For 8 crystals of space group P-6m2 we computed the minimum direct gaps with PBE in GPAW, and the results are collected in the table. Before these calculations, the structures had already been relaxed with LDA. Unlike the other columns, the mean atomic mass needs no calculation. It follows from the formula.

```
crystal    mean atomic mass (u)  minimum direct gap (eV)
Lu2AlGaO6                  54.3                    3.274
Lu2ScGaO6                  56.1                    2.970
YZn3As2P                   66.6                    0.841
Sc2AlGaO6                  28.3                    3.609
Cd2IBr3                    98.6                    0.192
LuZn3As2P                  78.8                    0.853
Ca2IBr3                    74.5                    3.389
Lu2GaBiO6                  72.5                    2.955
```

The minimum direct gap spans the range from 0.192 eV for Cd2IBr3 to 3.609 eV for Sc2AlGaO6. There is a tendency in the table: a higher mean atomic mass mostly comes with a smaller minimum direct gap. An example that breaks the trend is Ca2IBr3, which has a higher mean atomic mass than Lu2ScGaO6 (74.5 u and 56.1 u) but a minimum direct gap that is larger (3.389 eV and 2.970 eV).